In this round I calculated band gap, mean nearest-neighbour distance and density for 8 crystals that contain silicon using ABINIT with RPBE, and I list the values here. Unlike the other columns, the mean atomic mass needs no calculation beyond the formula. As is usual for RPBE, the calculated band gaps are likely smaller than measured ones. RPBE usually gives volumes slightly larger than measured, and so densities slightly too low.

| crystal | structure | band gap (eV) | mean atomic mass (u) | mean nearest-neighbour distance (Å) | density (g/cm³) |
|---|---|---|---|---|---|
| TaSiGe | I4mm | 0.000 | 93.9 | 2.75 | 9.8 |
| WSiGe | I4mm | 0.000 | 94.9 | 2.66 | 10.7 |
| MoSiGe | I4mm | 0.000 | 65.6 | 2.65 | 7.4 |
| TiPtSi | half-Heusler | 0.869 | 90.3 | 2.57 | 8.6 |
| Si2GeSn | R3m | 0.000 | 61.9 | 2.50 | 4.0 |
| Si3Sn | R3m | 0.210 | 50.7 | 2.44 | 3.5 |
| SiO2 | rutile | 5.034 | 20.0 | 1.77 | 4.1 |
| SiO2 | P6_222 | 5.785 | 20.0 | 1.62 | 2.4 |

As far as I can see, the band gap tends to run against the mean nearest-neighbour distance: where the mean nearest-neighbour distance is larger, the band gap is usually smaller. The trend does not hold for TiPtSi and Si2GeSn. Although the mean nearest-neighbour distance of TiPtSi is larger (2.57 Å compared with 2.50 Å), its band gap of 0.869 eV is larger than the 0.000 eV of Si2GeSn. I split the table: the mean band gap is 0.000 eV for the 4 crystals that contain germanium and 2.974 eV for the remaining ones.